Here we have 9 films with (11-20) faces, and the table gives their band gap, ionisation energy and electron affinity as we calculate them with optB88-vdW in CP2K. Before these calculations, we relax the crystal structures with a different method, PBEsol.

| crystal | crystal structure | film | band gap (eV) | ionisation energy (eV) | electron affinity (eV) |
|---|---|---|---|---|---|
| KLuF4(11-20) | R-3m | 3.9 Å | 5.889 | 7.45 | 1.565 |
| LiNbO3(11-20) | R3c | 7.7 Å | 2.911 | 7.42 | 4.504 |
| Ga2PN(11-20) | R3m | 3.5 Å | 2.367 | 5.92 | 3.554 |
| Al3Ga2B5N10(11-20) | – | 7 Å, Ga at the surface | 2.007 | 5.47 | 3.462 |
| Al2GaP3(11-20) | P3m1 | 7.7 Å | 1.429 | 5.81 | 4.378 |
| AlInSbAs(11-20) | R3m | 8.6 Å | 0.932 | 5.04 | 4.104 |
| AlTlAsP(11-20) | P3m1 | 6.2 Å | 0.818 | 5.56 | 4.744 |
| Al3In2B5N10(11-20) | – | 7 Å, In at the surface | 0.701 | 4.35 | 3.650 |
| TlBiTeSe(11-20) | R3m | 6.6 Å | 0.219 | 4.52 | 4.301 |

The ionisation energy runs from 4.35 eV for Al3In2B5N10(11-20) up to 7.45 eV for KLuF4(11-20). When the band gap goes up, the ionisation energy mostly goes up with it. Compare Al3Ga2B5N10(11-20) with Al2GaP3(11-20). With 2.007 eV against 1.429 eV, Al3Ga2B5N10(11-20) has the larger band gap, yet its ionisation energy of 5.47 eV comes out lower than the 5.81 eV we find for Al2GaP3(11-20). Among these crystals, 5 contain aluminium. Their ionisation energy averages 5.25 eV, compared with 6.33 eV for the others.